### Calculated substitution energy and distance to the site's neighbours of point defects in crystals that contain tantalum

The following table reports the substitution energy and distance to the site's neighbours of 7 point defects in crystals that contain tantalum. All values were computed at the MACE-MPA-0 level with MACE 0.3.16.

| crystal | crystal structure | defect | substitution energy (eV) | mean distance to neighbours (Å) |
|---|---|---|---|---|
| TaSi3C4 | P3m1 | Mo-doped, cell of 32 atoms | 2.0 | 2.03 |
| TaSiC2 | P3m1 | As-doped, cell of 32 atoms | 1.2 | 2.41 |
| TaRu3 | Cu3Au type | V-doped, cell of 32 atoms | 0.3 | 2.70 |
| TaSeS | – | Br-doped, sheet, cell of 36 atoms | 0.1 | 2.75 |
| TaNbAl6 | Cmmm | Zr-doped, −0.75% biaxial strain in the (010) plane, cell of 32 atoms | 0.0 | 2.84 |
| TaV4Mo | F-43m | Fe-doped, cell of 24 atoms | -0.2 | 2.45 |
| Ta3SiGe5 | C2 | Zr-doped, cell of 27 atoms | -0.7 | 2.81 |

The substitution energy is highest for Mo-doped TaSi3C4 (2.0 eV) and lowest for Zr-doped Ta3SiGe5 (-0.7 eV). For most of the crystals, a larger distance to the site's neighbours goes together with a lower substitution energy. An exception is Br-doped TaSeS: its distance to the site's neighbours (2.75 Å) is larger than that of Fe-doped TaV4Mo (2.45 Å), yet its substitution energy (0.1 eV) is higher than that of Fe-doped TaV4Mo (-0.2 eV). Separating the 3 crystals that contain silicon from the others gives mean values of the substitution energy of 0.8 eV and 0.0 eV, respectively.